## Degree of spin polarisation near the Fermi level and density of states near the Fermi level of crystals that contain cobalt

The following degree of spin polarisation near the Fermi level and density of states near the Fermi level values were obtained from unnamed-code calculations with PBEsol. The set comprised 12 crystals that contain cobalt.

```
crystal                    degree of spin polarisation (%)  DOS within 0.2 eV of the Fermi level (states/eV per atom)
FeCo3Ni3Pt (Pmm2)                                     66.1                                                        1.0
CoPt (WC type)                                        62.4                                                        1.0
CoNi2O3 (Immm)                                        45.2                                                        1.2
Sr2CoTeO6 (I4/m)                                      99.8                                                        0.6
CaCoF6 (R-3m)                                        100.0                                                        0.7
CoPdSi (Amm2)                                         32.2                                                        0.7
FeCo (R-3m)                                           24.5                                                        1.3
LaCoO3 (cubic perovskite)                             79.3                                                        0.8
MgCd2CoO4 (P3m1)                                      85.8                                                        0.3
CoIrMo (Imma)                                         32.5                                                        1.3
Ba2ZnCoS4 (P4/mmm)                                    69.9                                                        0.5
CoNi4Ru3 (P2/m)                                       23.2                                                        1.5
```

The upper end of the degree of spin polarisation near the Fermi level range was 100.0 %, for CaCoF6. The lower end was 23.2 %, for CoNi4Ru3. A higher density of states near the Fermi level mostly went together with a lower degree of spin polarisation near the Fermi level.

FeCo3Ni3Pt and CoPdSi went against this trend. FeCo3Ni3Pt had the higher density of states near the Fermi level of the two (1.0 states/eV per atom against 0.7 states/eV per atom), yet its degree of spin polarisation near the Fermi level was higher: 66.1 % against 32.2 %. The mean degree of spin polarisation near the Fermi level was 77.5 % among the 4 crystals that contain oxygen and 51.4 % among the rest.